## A table of effective electron mass, band gap and mean nearest-neighbour distance for crystals of four elements

The table below lists the effective electron mass, band gap and mean nearest-neighbour distance of 19 crystals of four elements, and every value in it was calculated with SCAN in GPAW 26.7.0.

```json
[
  {"crystal": "Al2GaInSb4", "structure": "Cm", "electron mass (mₑ)": 0.053, "band gap (eV)": 0.55, "mean nearest-neighbour distance (Å)": 2.668},
  {"crystal": "BaTaNO2", "structure": "P4/mmm", "electron mass (mₑ)": 0.382, "band gap (eV)": 0.63, "mean nearest-neighbour distance (Å)": 2.220},
  {"crystal": "Al3InSb2As2", "structure": "Pmm2", "electron mass (mₑ)": 0.108, "band gap (eV)": 0.70, "mean nearest-neighbour distance (Å)": 2.556},
  {"crystal": "AlGa2InAs4", "structure": "P-4m2", "electron mass (mₑ)": 0.051, "band gap (eV)": 0.74, "mean nearest-neighbour distance (Å)": 2.483},
  {"crystal": "Sc2BeP2S", "structure": "P-6m2", "electron mass (mₑ)": 0.644, "band gap (eV)": 0.77, "mean nearest-neighbour distance (Å)": 2.309},
  {"crystal": "Al2CuAuSe4", "structure": "I-4", "electron mass (mₑ)": 0.120, "band gap (eV)": 0.97, "mean nearest-neighbour distance (Å)": 2.426},
  {"crystal": "Al2Ga2SbAs3", "structure": "P-4m2", "electron mass (mₑ)": 0.090, "band gap (eV)": 1.05, "mean nearest-neighbour distance (Å)": 2.491},
  {"crystal": "Li2Zn2AsP", "structure": "P-4m2", "electron mass (mₑ)": 0.293, "band gap (eV)": 1.26, "mean nearest-neighbour distance (Å)": 2.493},
  {"crystal": "Zn4Te2SeS", "structure": "P-42m", "electron mass (mₑ)": 0.136, "band gap (eV)": 1.39, "mean nearest-neighbour distance (Å)": 2.448},
  {"crystal": "Cs2AgAsCl6", "structure": "Fm-3m", "electron mass (mₑ)": 0.349, "band gap (eV)": 1.42, "mean nearest-neighbour distance (Å)": 2.761},
  {"crystal": "Cs2AgSbCl6", "structure": "Fm-3m", "electron mass (mₑ)": 0.361, "band gap (eV)": 1.52, "mean nearest-neighbour distance (Å)": 2.878},
  {"crystal": "Si2Sn2SO7", "structure": "Cm", "electron mass (mₑ)": 0.331, "band gap (eV)": 1.58, "mean nearest-neighbour distance (Å)": 1.733},
  {"crystal": "Zn2Cd2SeS3", "structure": "P3m1", "electron mass (mₑ)": 0.154, "band gap (eV)": 1.58, "mean nearest-neighbour distance (Å)": 2.426},
  {"crystal": "Zn4TeSeS2", "structure": "P-42m", "electron mass (mₑ)": 0.164, "band gap (eV)": 1.60, "mean nearest-neighbour distance (Å)": 2.401},
  {"crystal": "K2TaNbO6", "structure": "R3m", "electron mass (mₑ)": 0.642, "band gap (eV)": 2.83, "mean nearest-neighbour distance (Å)": 2.074},
  {"crystal": "Cs2NaBiBr6", "structure": "Fm-3m", "electron mass (mₑ)": 0.448, "band gap (eV)": 3.28, "mean nearest-neighbour distance (Å)": 3.083},
  {"crystal": "Zr2Si2SO7", "structure": "Cm", "electron mass (mₑ)": 1.763, "band gap (eV)": 3.33, "mean nearest-neighbour distance (Å)": 1.749},
  {"crystal": "LuY2ScO6", "structure": "P-6m2", "electron mass (mₑ)": 0.927, "band gap (eV)": 3.51, "mean nearest-neighbour distance (Å)": 2.133},
  {"crystal": "Hf2Si2SO7", "structure": "Cm", "electron mass (mₑ)": 1.603, "band gap (eV)": 3.81, "mean nearest-neighbour distance (Å)": 1.746}
]
```

If we sort the table by band gap, Hf2Si2SO7 comes out on top with 3.81 eV, and Al2GaInSb4 sits at the bottom with 0.55 eV. There is a clear trend between the band gap and the effective electron mass. On the whole, the crystals with a larger band gap also show a larger effective electron mass.

The comparison of Zn4TeSeS2 with Sc2BeP2S goes against the trend. Although Zn4TeSeS2 has the larger band gap of the two, 1.60 eV rather than 0.77 eV, its effective electron mass is smaller: 0.164 mₑ against 0.644 mₑ. A similar band gap does not guarantee a similar effective electron mass, as Cs2NaBiBr6 and Zr2Si2SO7 show. With 3.28 eV and 3.33 eV, their band gap hardly differs, but the effective electron mass is 0.448 mₑ and 1.763 mₑ respectively.